We calculated the electron affinity, minimum direct gap and ionisation energy of 13 films with (110) faces using LAK as implemented in VASP. The table below collects the values. All crystal structures had been relaxed beforehand using LDA.

<table>
<tr><th>crystal</th><th>crystal structure</th><th>film</th><th>electron affinity (eV)</th><th>minimum direct gap (eV)</th><th>ionisation energy (eV)</th></tr>
<tr><td>RbKNa2H4(110)</td><td>–</td><td>10 Å, Rb at the surface</td><td>0.5</td><td>3.1</td><td>3.4</td></tr>
<tr><td>KNaH2(110)</td><td>–</td><td>10 Å, K at the surface</td><td>0.6</td><td>3.6</td><td>4.1</td></tr>
<tr><td>KNa2TlH4(110)</td><td>–</td><td>10 Å, Tl at the surface</td><td>1.5</td><td>2.1</td><td>3.6</td></tr>
<tr><td>LuYN2(110)</td><td>P4/mmm</td><td>4.7 Å</td><td>2.0</td><td>1.0</td><td>3.0</td></tr>
<tr><td>KNa2AgH4(110)</td><td>–</td><td>10 Å, Ag at the surface</td><td>2.7</td><td>2.9</td><td>4.4</td></tr>
<tr><td>BeSe(110)</td><td>zinc blende</td><td>9.0 Å</td><td>3.3</td><td>3.8</td><td>6.3</td></tr>
<tr><td>PbSe(110)</td><td>–</td><td>15 Å, Pb at the surface</td><td>4.0</td><td>0.5</td><td>4.5</td></tr>
<tr><td>Zn2Ge2BiAs3(110)</td><td>–</td><td>8 Å, Bi at the surface</td><td>4.2</td><td>0.8</td><td>4.4</td></tr>
<tr><td>Sn2Pb5Se7(110)</td><td>–</td><td>15 Å, Sn at the surface</td><td>4.3</td><td>0.5</td><td>4.8</td></tr>
<tr><td>IrSbS(110)</td><td>Pmn2_1</td><td>12.1 Å</td><td>4.5</td><td>0.5</td><td>5.0</td></tr>
<tr><td>ZnGeAs2(110)</td><td>–</td><td>8 Å, As at the surface</td><td>4.5</td><td>1.2</td><td>5.1</td></tr>
<tr><td>Cd2Pb5Se7(110)</td><td>–</td><td>15 Å, Cd at the surface</td><td>4.5</td><td>0.9</td><td>5.0</td></tr>
<tr><td>Ge2Pb5Se7(110)</td><td>–</td><td>15 Å, Ge at the surface</td><td>5.0</td><td>0.4</td><td>5.1</td></tr>
</table>

Among these crystals, Ge2Pb5Se7(110) had the largest electron affinity, at 5.0 eV, and RbKNa2H4(110) the smallest, at 0.5 eV. Where the ionisation energy was higher, the electron affinity was usually larger too. Not every pair followed this tendency. BeSe(110) had the higher ionisation energy (6.3 eV against 5.0 eV for IrSbS(110)), yet its electron affinity was smaller: 3.3 eV against 4.5 eV. For the 4 crystals that contain sodium, the average electron affinity was 1.3 eV. The remaining crystals averaged 4.0 eV.